# Crystals of space group Fm-3m compared by refractive index and Young's modulus

For 10 crystals of space group Fm-3m, the table gives refractive index and Young's modulus. The values come from LDA calculations that I run in VASP 6.6.1.

| crystal | long-wavelength refractive index | Young's modulus (GPa) |
|---|---|---|
| Rb2TeCl6 | 1.965 | 26 |
| BaCaLi2H6 | 2.372 | 116 |
| Ba2ZrPbO6 | 2.256 | 213 |
| SrZr2PbO6 | 2.405 | 235 |
| Ba2ZrSnO6 | 2.149 | 254 |
| SrHf2PbO6 | 2.361 | 262 |
| Ba2TiSnO6 | 2.296 | 275 |
| Ba2ZrTiO6 | 2.385 | 280 |
| SrTi2PbO6 | 2.738 | 289 |
| BaSrTi2O6 | 2.566 | 310 |

The Young's modulus ranges from 26 GPa for Rb2TeCl6 up to 310 GPa for BaSrTi2O6. On the whole, the Young's modulus rises with the refractive index: where the refractive index is higher, the Young's modulus tends to be higher too. Compare BaCaLi2H6 with Ba2ZrSnO6. The refractive index is 2.372 for BaCaLi2H6 and 2.149 for Ba2ZrSnO6. The Young's modulus is 116 GPa and 254 GPa. So BaCaLi2H6 has the higher refractive index and yet the lower Young's modulus. Another exception comes from SrZr2PbO6 and Ba2TiSnO6. The refractive index of SrZr2PbO6 is higher, at 2.405 compared with 2.296 for Ba2TiSnO6, but SrZr2PbO6 still shows a Young's modulus of 235 GPa, which is lower than the 275 GPa of Ba2TiSnO6. The series SrTi2PbO6 289 GPa, SrZr2PbO6 235 GPa, SrHf2PbO6 262 GPa changes one element down a group, yet the Young's modulus goes up at some steps and down at others. BaCaLi2H6 has a Young's modulus of 116 GPa and Ba2ZrTiO6 one of 280 GPa, although their refractive index is almost the same (2.372 and 2.385). The mean Young's modulus is 288 GPa among the crystals that contain titanium (there are 4) and 184 GPa among the others.